Linear thermal expansion coefficient at 300 K and density across crystals that contain strontium

Tabulated are calculated linear thermal expansion coefficient at 300 K and density (PBEsol, VASP) for 7 crystals that contain strontium.

\begin{tabular}{lrrr}
\hline
crystal & structure & linear thermal expansion at 300 K (×10⁻⁶/K) & density (g/cm³) \\
\hline
SrHBr & P4/nmm & 21.45 & 4.47 \\
Sr2H2BrCl & P4mm & 21.41 & 4.06 \\
SrPd2As2 & I4/mmm & 17.46 & 7.69 \\
Sr3CaO4 & Pm-3m & 16.89 & 4.71 \\
Sr3Ga3Si2GeH3 & R3 & 13.76 & 4.58 \\
BaSr2Al3Si3H3 & R3 & 12.47 & 3.49 \\
SrLa & P4/mmm & 11.19 & 4.56 \\
\hline
\end{tabular}

Among these crystals, SrPd2As2 shows the highest density and BaSr2Al3Si3H3 the lowest, with 7.69 g/cm³ and 3.49 g/cm³. The density appears unrelated to the linear thermal expansion coefficient at 300 K within this set.